For 11 crystals of space group R3 that contain sulfur, the band gap and density listed here were calculated with PBE, using the unnamed plane-wave code. Only the mean atomic mass was not calculated, since it follows directly from the formula. Volumes from PBE are usually slightly larger than measured ones, which makes the densities slightly too low.

<table>
<tr><th>crystal</th><th>band gap (eV)</th><th>density (g/cm³)</th><th>mean atomic mass (u)</th></tr>
<tr><td>Y3Au3Se4S2</td><td>0.00</td><td>6.4</td><td>103.14</td></tr>
<tr><td>Y3Au3SeS5</td><td>0.00</td><td>6.0</td><td>91.41</td></tr>
<tr><td>Zr4TeS3O4</td><td>1.93</td><td>5.5</td><td>54.39</td></tr>
<tr><td>AlGaIn2S6</td><td>0.75</td><td>4.2</td><td>51.87</td></tr>
<tr><td>Mg2ZrHfS6</td><td>1.67</td><td>4.0</td><td>51.07</td></tr>
<tr><td>Al3GaIn4S12</td><td>0.95</td><td>4.1</td><td>49.73</td></tr>
<tr><td>NaLiTaNbS6</td><td>0.93</td><td>4.0</td><td>49.61</td></tr>
<tr><td>Mg2ZrVS6</td><td>0.00</td><td>3.2</td><td>38.31</td></tr>
<tr><td>Na2Nb2S3O3</td><td>1.12</td><td>3.7</td><td>37.60</td></tr>
<tr><td>Li3SI</td><td>3.55</td><td>2.8</td><td>35.96</td></tr>
<tr><td>Mg5ZnS6</td><td>3.09</td><td>2.3</td><td>31.61</td></tr>
</table>

Broadly, the mean atomic mass and the density move in the same direction: the higher the one, the higher the other, with some exceptions. Against this tendency, Mg2ZrHfS6 has a higher mean atomic mass than Al3GaIn4S12 (51.07 u against 49.73 u) but a lower density (4.0 g/cm³ against 4.1 g/cm³).

The density ranges from 2.3 g/cm³ for Mg5ZnS6 to 6.4 g/cm³ for Y3Au3Se4S2. Among the 3 crystals that contain magnesium, the mean density is 3.2 g/cm³, compared with 4.6 g/cm³ for the remaining ones.